### Results for films that contain zirconium, minimum direct gap and ionisation energy

Below are 10 films that contain zirconium with their minimum direct gap and ionisation energy. The values were calculated with HSE06@PBE, using GPAW 26.7.0. The crystal structures had been relaxed with LDA before these calculations.

| crystal | crystal structure | film | minimum direct gap (eV) | ionisation energy (eV) |
|---|---|---|---|---|
| Cs2ZrF6(10-10) | P-3m1 | 21.4 Å | 8.51 | 9.052 |
| ZrHfO4(010) | Pc | 5.0 Å | 5.41 | 8.381 |
| ZrSi3O8(100) | Cmmm | 8.9 Å | 4.00 | 8.003 |
| Li2ZrMoO6(11-20) | R-3 | 7.6 Å | 3.91 | 7.896 |
| ZrPbS3(010) | Pnma | 3.7 Å | 3.31 | 6.706 |
| ZrSnS4(110) | Imma | 7.6 Å | 1.93 | 6.699 |
| CaZrO3(11-20) | P3m1 | 3.5 Å | 5.27 | 6.676 |
| Zr2SN2(11-20) | P6_3/mmc | 7.1 Å | 2.69 | 6.222 |
| Zr2TeSO2(100) | P2_1 | 11.6 Å | 2.35 | 5.752 |
| ZrSO(001) | P2_13 | 11.3 Å | 3.17 | 5.286 |

The minimum direct gap ranges from 1.93 eV for ZrSnS4(110) to 8.51 eV for Cs2ZrF6(10-10). On the whole, the minimum direct gap is larger where the ionisation energy is higher. ZrSnS4(110) and ZrSO(001) go against this. The ionisation energy of ZrSnS4(110) is higher (6.699 eV against 5.286 eV), but its minimum direct gap is smaller (1.93 eV against 3.17 eV). Of the crystals, 5 contain sulfur. Their mean minimum direct gap is 2.69 eV, that of the others 5.42 eV.